## Calculated distance to the site's neighbours and density of states near the Fermi level, point defects in crystals that contain molybdenum

Below are distance to the site's neighbours and density of states near the Fermi level for 15 point defects in crystals that contain molybdenum. All numbers come from our own PBEsol calculations in the unnamed plane-wave code.

| crystal | crystal structure | defect | mean distance to neighbours (Å) | DOS within 0.4 eV of the Fermi level (states/eV per atom) |
|---|---|---|---|---|
| IrMo3 | P4_2/mmc | Ta-doped, −1.2% biaxial strain in the (001) plane, cell of 32 atoms | 2.87 | 1.03 |
| OsMo3 | Pm-3n | Au-doped, cell of 32 atoms | 2.81 | 0.96 |
| MoN | P6_3/mmc | 25% O | 2.27 | 0.57 |
| TiMoN | Imma | S-doped, cell of 30 atoms | 2.28 | 0.56 |
| NbW2Mo | Pmmm | 25% Ta | 2.75 | 0.45 |
| Ti2WMoSi4 | Pmm2 | 12.5% Ge, +1.5% biaxial strain in the (001) plane | 2.78 | 0.44 |
| WMo7N8 | Pmm2 | 12.5% P | 2.34 | 0.44 |
| TiMoN2 | C2/m | W-doped, cell of 32 atoms | 2.12 | 0.35 |
| TaMo3Se8 | – | Sb-doped, sheet, cell of 36 atoms | 2.69 | 0.34 |
| Al5Mo | R-3c | As-doped, cell of 48 atoms | 2.80 | 0.29 |
| TaMoN | P4/nmm | 6.25% As | 2.41 | 0.29 |
| W3MoSi4Ge4 | I4mm | 25% In | 2.77 | 0.27 |
| V2W2MoC3N2 | Cm | 16.7% S | 2.26 | 0.24 |
| Mo3Si5Ge | Fmm2 | Sb-doped, cell of 27 atoms | 2.71 | 0.18 |
| MoSn3O8 | Cmmm | 12.5% P | 2.53 | 0.16 |

Among these crystals, Ta-doped IrMo3 shows the highest density of states near the Fermi level (1.03 states/eV per atom), while MoSn3O8 with 12.5% P shows the lowest (0.16 states/eV per atom). For this set, knowing the density of states near the Fermi level tells us little about the distance to the site's neighbours.